### Results for crystals of space group P3m1: minimum optical phonon frequency, elastic constant C13 and elastic constant C44

The table below gives the minimum optical phonon frequency, elastic constant C13 and elastic constant C44 of 15 crystals of space group P3m1, all calculated with MACE-MPA-0 in MACE.

```
crystal      min. optical phonon at Γ (cm⁻¹)  C13 (GPa)  C44 (GPa)
AlB3P2N2                              133.09      84.47         85
LiSbS2                                 98.48      20.81         11
Ga2CO                                  95.10      69.42         41
GaCuPtAs                               67.45      67.48         33
AlIn5Ni3                               56.83      52.06         35
MgZn4CoO6                              52.52      93.52         38
Zn7HgS8                                43.61      39.67         25
MgHgSe2                                40.73      27.87         14
AlInBiAs                               39.20      33.37         12
Mg2Cd2SeS3                             35.29      33.16         14
Zn5CdSeS5                              32.77      36.86         22
MgZn2HgS4                              30.70      37.84         17
AlGa5Sb3As3                            29.97      28.77         24
AlIn2Sb2N                              29.94      40.35         14
Ga6Sb5As                               28.66      25.35         22
```

The elastic constant C13 ranges from 20.81 GPa for LiSbS2 up to 93.52 GPa for MgZn4CoO6. If you compare two crystals, the one with the higher elastic constant C44 usually has the higher elastic constant C13 as well.

AlGa5Sb3As3 goes against this: its elastic constant C44 is higher than that of AlIn2Sb2N (24 GPa against 14 GPa), yet its elastic constant C13 is lower (28.77 GPa against 40.35 GPa). If you take the 4 crystals that contain antimony, their mean elastic constant C13 comes to 28.82 GPa, against 52.34 GPa for the remainder.